Computed density of states near the Fermi level and work function for films that contain tantalum

For each of 9 films that contain tantalum, the table shows the density of states near the Fermi level and work function. These are calculated values (PBEsol, Quantum ESPRESSO).

```
crystal          crystal structure                     film  DOS within 0.2 eV of the Fermi level (states/eV per atom)  work function (eV)
TaSi3C4(11-20)                P3m1                    7.9 Å                                                        0.2                 4.3
HfTa2Nb2C5(010)                 Cm                    6.7 Å                                                        0.3                 3.4
Ta5Ge6As4(0001)                  –  11 Å, As at the surface                                                        0.3                 4.4
Ta2GaC(11-20)             P6_3/mmc                    4.6 Å                                                        0.4                 3.9
Ta3W2N5(11-20)                   –    7 Å, W at the surface                                                        0.5                 4.9
Ta3V2C5(001)                  Immm                    7.7 Å                                                        0.5                 4.2
Ti2TaSi6(100)                    –   7 Å, Ta at the surface                                                        0.6                 4.2
Ta2NbC3(001)                  Immm                    4.7 Å                                                        0.7                 4.3
TaSi2(0001)                 P6_222                   10.9 Å                                                        0.7                 4.2
```

In this set, the work function and the density of states near the Fermi level seem to vary independently of each other.